**Computed formation energy, density and volume per atom for crystals that contain cadmium**

All entries in the table come from PBEsol calculations in VASP 6.6.1 and give the formation energy, density and volume per atom of 16 crystals that contain cadmium.

| crystal | structure | formation energy (eV/atom) | density (g/cm³) | volume per atom (Å³) |
|---|---|---|---|---|
| Cs3CdCl5 | I4/mcm | -1.7446 | 3.66 | 34.667 |
| Mg3CdF8 | P2/m | -3.1834 | 3.89 | 12.014 |
| MgCdSeS | P3m1 | -0.9340 | 4.06 | 25.346 |
| Ti4CdP4S | I4/mmm | -0.6337 | 4.14 | 18.464 |
| MgCdF4 | Cmmm | -2.8278 | 4.49 | 13.106 |
| In2CdS4 | spinel | -0.6295 | 4.88 | 22.847 |
| CdCu2SiTe4 | Ama2 | -0.1079 | 5.89 | 27.408 |
| Be2CdTe3 | C222 | -0.1560 | 6.08 | 23.366 |
| AlCdAuSe4 | R3m | -0.3042 | 6.31 | 24.519 |
| CdCu3O4 | Pm | -0.5767 | 6.42 | 11.870 |
| TiCd | R-3m | 0.0776 | 7.34 | 18.137 |
| Ga5Cd3 | Pmm2 | 0.0480 | 7.40 | 19.231 |
| SrCd2Bi2 | P-3m1 | -0.3765 | 7.68 | 31.591 |
| TiCd2 | P6_3/mmc | 0.1386 | 7.78 | 19.408 |
| CdPb3Te2Se2 | P2_1/m | -0.4156 | 8.14 | 29.249 |
| CdAuSb | half-Heusler | -0.1135 | 10.17 | 23.471 |

No clear trend connects volume per atom with density in this set. The relation used here is density = mean atomic mass / volume per atom. Mass in u and volume in Å³ give g/cm³ after multiplication by 1.6605. The volume per atom is largest for Cs3CdCl5, at 34.667 Å³, and smallest for CdCu3O4, at 11.870 Å³.